The lattice parameter a and band gap in this table belong to 8 crystals of space group R-3 that contain oxygen and result from calculations with PW91 in SIESTA 5.4.2. You do not need a calculation for the mean atomic mass, since the formula already gives it.

| crystal | mean atomic mass (u) | a (Å) | band gap (eV) |
|---|---|---|---|
| LaTaPb2O6 | 83 | 6.213 | 2.7 |
| Ba2LaTaO6 | 69 | 6.190 | 3.6 |
| LaTaSn2O6 | 65 | 6.276 | 2.3 |
| LaMg2TaO6 | 46 | 5.640 | 4.2 |
| Li2TaNbO6 | 38 | 5.235 | 2.7 |
| LiNbO3 | 30 | 5.252 | 3.8 |
| LiMnPO4 | 22 | 5.020 | 2.0 |
| MgSiO3 | 20 | 4.800 | 5.7 |

You can see a tendency for the mean atomic mass to be higher where the lattice parameter a is larger. LaTaSn2O6 and LaTaPb2O6 go against the tendency. The lattice parameter a of LaTaSn2O6 is larger (6.276 Å, compared with 6.213 Å), and still its mean atomic mass is lower: 65 u compared with 83 u.

The 4 crystals that contain lanthanum have a mean lattice parameter a of 6.080 Å. The others average 5.077 Å. LaTaSn2O6 has the largest lattice parameter a in the table, 6.276 Å, and MgSiO3 has the smallest, 4.800 Å.